Table of effective electron mass, band gap and mean nearest-neighbour distance for crystals of space group Cm

The effective electron mass, band gap and mean nearest-neighbour distance given here for 6 crystals of space group Cm are calculated values (rev-vdW-DF2, VASP 6.6.1).

```
crystal,electron mass (mₑ),band gap (eV),mean nearest-neighbour distance (Å)
PtSn2Se5S,0.50,0.4,2.586
BaMnAsCl,0.88,0.4,2.655
ZnSn7Se8,0.78,0.3,2.729
Ge8Se7S,0.24,0.7,2.559
In5BiS9,0.44,1.1,2.580
In5BiSe9,0.33,0.6,2.722
```

- A larger mean nearest-neighbour distance is mostly accompanied by a smaller band gap in this table.
- Although the mean nearest-neighbour distance of In5BiSe9 (2.722 Å) is larger than that of PtSn2Se5S (2.586 Å), the band gap of In5BiSe9 (0.6 eV) is larger than that of PtSn2Se5S (0.4 eV).
- Averaged over the 3 crystals that contain sulfur, the band gap is 0.7 eV, while the other crystals give a mean of 0.4 eV.